For 11 crystals of three elements, the table gives the minimum direct gaps as calculated with HSE06 in VASP 6.6.1. The geometries come from an earlier relaxation with PBEsol. The mean atomic mass comes from the formula, not from the calculations.

| crystal | mean atomic mass (u) | minimum direct gap (eV) |
|---|---|---|
| Sn3Se2S (P-3m1) | 91 | 0.35 |
| In7As6P (R3) | 92 | 0.59 |
| Ga4SbP3 (Amm2) | 62 | 0.87 |
| GaCuTe2 (I-42d) | 97 | 1.28 |
| ZnCd3Se4 (P3m1) | 90 | 1.71 |
| Mg4Ta2O9 (P321) | 40 | 2.49 |
| ScInN2 (Pmmn) | 47 | 3.23 |
| NaLaS2 (I4_1/amd) | 57 | 3.30 |
| K2PtH4 (I4/mmm) | 40 | 3.83 |
| Ta2Te2O9 (Fdd2) | 59 | 4.34 |
| Si2N2O (Cmc2_1) | 20 | 6.53 |

On the whole, the mean atomic mass falls as the minimum direct gap rises, though not in every case. The tendency does not hold for Ta2Te2O9 and Mg4Ta2O9: the minimum direct gap of Ta2Te2O9 is larger (4.34 eV against 2.49 eV), but its mean atomic mass, 59 u, is higher than that of Mg4Ta2O9, 40 u.